Table of calculated densities of states near the Fermi level: crystals that contain bismuth

For 15 crystals that contain bismuth, the densities of states near the Fermi level were calculated with WC, using FLEUR MaX-R8.1. The results are given in the table below. Structural relaxation was done in advance with PBE, and these calculations start from the relaxed structures. No calculation was needed for the mean atomic mass, since it follows from the formula.

| crystal | structure | mean atomic mass (u) | DOS within 0.2 eV of the Fermi level (states/eV per atom) |
|---|---|---|---|
| Li2AuBi | F-43m | 105 | 0.13 |
| LuBi | rock salt | 192 | 0.15 |
| LuYBiSb | R3m | 149 | 0.16 |
| Nb2BiSbS4 | P-3m1 | 81 | 0.25 |
| LuYBiP | R3m | 126 | 0.28 |
| Zn4Bi2S | P4/mmm | 102 | 0.40 |
| CuAuSnBi | Pmm2 | 147 | 0.41 |
| PdBi | R-3m | 158 | 0.46 |
| PdBi | NiAs type | 158 | 0.49 |
| NiCuSnBi | Pmm2 | 112 | 0.53 |
| GaBi | CsCl type | 139 | 0.56 |
| GaBi | NiAs type | 139 | 0.60 |
| MnSnBi | Fmmm | 128 | 0.62 |
| Hg3Bi2 | Pn-3m | 204 | 0.63 |
| FeBiTe3 | cubic perovskite | 130 | 1.04 |

The density of states near the Fermi level ranges from 0.13 states/eV per atom for Li2AuBi to 1.04 states/eV per atom for FeBiTe3. The density of states near the Fermi level does not follow the mean atomic mass in any clear way across this set. Splitting the table by whether the crystals contain lutetium gives 3 crystals with a mean density of states near the Fermi level of 0.20 states/eV per atom, and a mean of 0.51 states/eV per atom for the rest.